### Results for crystals of space group R3m that contain carbon: formation energy, density and mean nearest-neighbour distance

The table lists the formation energy, density and mean nearest-neighbour distance of 13 crystals of space group R3m that contain carbon, calculated with LDA in the unnamed plane-wave code. No calculation is needed for the mean atomic mass, which follows from the formula.

| crystal | formation energy (eV/atom) | density (g/cm³) | mean atomic mass (u) | mean nearest-neighbour distance (Å) |
|---|---|---|---|---|
| Hf2Sn2Pb3C3 | 0.9669 | 10.23 | 125 | 2.3782 |
| SiPb2C | 0.8433 | 8.24 | 114 | 2.1951 |
| Ge2Sn2Pb3C3 | 0.9634 | 8.19 | 104 | 2.3533 |
| Si3Sn2Pb2C3 | 0.3481 | 7.24 | 77 | 2.2507 |
| Hf2Si3Sn2C3 | 0.2480 | 7.55 | 71 | 2.1618 |
| Nb3Ge2Sn2C3 | 0.4389 | 6.74 | 70 | 2.2428 |
| SiSn2C | 0.5747 | 5.61 | 69 | 2.1341 |
| Zr3CN | -1.2740 | 6.90 | 60 | 2.2463 |
| Si3Ge3Sn2C2 | 0.4792 | 5.05 | 56 | 2.1826 |
| Nb2Si3Sn2C3 | 0.3715 | 6.02 | 54 | 2.1269 |
| SiGe2C | 0.4392 | 4.85 | 46 | 2.0367 |
| Ti2Si3Sn2C3 | 0.2950 | 5.04 | 45 | 2.1215 |
| Si7GeSnC7 | 0.2092 | 4.13 | 30 | 1.9372 |

Crystals with a higher mean atomic mass mostly have a larger mean nearest-neighbour distance as well. One exception is Hf2Si3Sn2C3 against Zr3CN: Hf2Si3Sn2C3 has the higher mean atomic mass (71 u against 60 u), yet its mean nearest-neighbour distance is smaller (2.1618 Å against 2.2463 Å). Likewise, SiPb2C and Si3Sn2Pb2C3 do not follow the tendency: although the mean atomic mass of SiPb2C (114 u) is higher than that of Si3Sn2Pb2C3 (77 u), the mean nearest-neighbour distance of SiPb2C (2.1951 Å) is smaller than that of Si3Sn2Pb2C3 (2.2507 Å). The mean nearest-neighbour distance ranges from 1.9372 Å for Si7GeSnC7 to 2.3782 Å for Hf2Sn2Pb3C3. Whether all listed crystals can be made is not established by these calculations. Some are known only on paper.